Crystals of space group Cm: calculated band gap and effective hole mass

The following table reports calculated values of the band gap and effective hole mass for 11 crystals of space group Cm, obtained at the LDA level in VASP. Before these calculations, all structures were relaxed using PBE. Only the mean atomic mass is independent of the calculations, being determined by the formula alone.

\begin{tabular}{lrrr}
\hline
crystal & band gap (eV) & mean atomic mass (u) & hole mass (mₑ) \\
\hline
Si7Ge8Sn & 0.3 & 56 & 0.1 \\
Si7Ge3 & 0.4 & 41 & 0.2 \\
Al2GaB3P6 & 0.5 & 28 & 0.3 \\
Ga6AsP5 & 0.6 & 54 & 0.2 \\
Cs2SnI3BrCl2 & 0.6 & 102 & 0.8 \\
Zn2CdSe2S & 0.7 & 72 & 0.2 \\
AlGa3B2P6 & 0.8 & 37 & 0.3 \\
Zn3CdSeS3 & 1.2 & 60 & 0.3 \\
TiSiN2O & 1.9 & 24 & 1.3 \\
ZrSiN2O & 2.6 & 33 & 1.4 \\
HfSiN2O & 2.9 & 50 & 1.4 \\
\hline
\end{tabular}

The largest band gap in the set belongs to HfSiN2O (2.9 eV), and the smallest to Si7Ge8Sn (0.3 eV). The data suggest that the effective hole mass is generally larger in crystals whose band gap is larger.

A counterexample is provided by Zn2CdSe2S, whose band gap is larger than that of Al2GaB3P6 (0.7 eV against 0.5 eV) while its effective hole mass is smaller (0.2 mₑ against 0.3 mₑ). The band gap climbs at each step through TiSiN2O 1.9 eV, ZrSiN2O 2.6 eV, HfSiN2O 2.9 eV, a series in which only one element moves down its group. The 3 crystals that contain nitrogen have a mean band gap of 2.5 eV, compared with 0.6 eV for the remainder. Calculations with LDA usually underestimate band gaps relative to measurement.